**Crystals that contain sulfur: band gaps**

Listed here are 8 crystals that contain sulfur together with their band gaps. The values were computed with PW91 in FLEUR. The crystal structures had been relaxed beforehand with a different method, PBE. Unlike the other columns, the mean atomic mass was not calculated but derived from the formula.

| crystal | structure | mean atomic mass (u) | band gap (eV) |
|---|---|---|---|
| Pb2TeS | P-4m2 | 144 | 0.24 |
| Pb5Se3S2 | R-3m | 134 | 0.44 |
| ZrSiS | P4/nmm | 50 | 0.00 |
| PbS | rock salt | 120 | 0.50 |
| CdHg4S5 | I-4m2 | 108 | 0.00 |
| BaPbSO2 | P4/mmm | 82 | 0.00 |
| ZrWS2 | Pmm2 | 85 | 0.00 |
| Li2TiCu2S4 | I-42m | 35 | 1.46 |

The band gap does not follow the mean atomic mass in any evident way here.